# Computed Poisson's ratio and density of selected crystals of space group Fm-3m

I calculated the Poisson's ratio and density for 19 crystals of space group Fm-3m with MACE-MPA-0, using MACE, and list the results below. These results say nothing about whether each crystal can actually be made. Some of them exist only on paper.

| crystal | Poisson's ratio | density (g/cm³) |
|---|---|---|
| K2TaAsO6 | 0.1961 | 6.02 |
| AcLa7 | 0.2081 | 6.57 |
| Ca2FeH6 | 0.2152 | 2.79 |
| Cs2SnCl6 | 0.2290 | 3.18 |
| K2NbVO6 | 0.2411 | 4.27 |
| Ba6GeSnO2 | 0.2632 | 5.38 |
| Li6FeCl8 | 0.2692 | 2.28 |
| Ba2RuSnO6 | 0.2732 | 6.90 |
| Cs2NaMoF6 | 0.2738 | 4.42 |
| Rb2TeBr6 | 0.2947 | 3.74 |
| Rb2SeBr6 | 0.3028 | 3.75 |
| Ni7Ru | 0.3052 | 9.34 |
| Ba2BiPO6 | 0.3083 | 7.21 |
| Ba2ZnSeO6 | 0.3263 | 6.41 |
| Ca2GaOsO6 | 0.3337 | 6.06 |
| Fe3W | 0.3384 | 11.75 |
| CrMo3 | 0.3407 | 9.61 |
| CuAu7 | 0.4207 | 17.14 |
| FePb2H6 | 0.4473 | 8.03 |

Where the Poisson's ratio is higher, the density tends to be higher too. The tendency does not hold for Rb2TeBr6 and AcLa7. Although Rb2TeBr6 has the higher Poisson's ratio, 0.2947 compared with 0.2081, its density of 3.74 g/cm³ is lower than the 6.57 g/cm³ of AcLa7. The Poisson's ratio is highest for FePb2H6 and lowest for K2TaAsO6.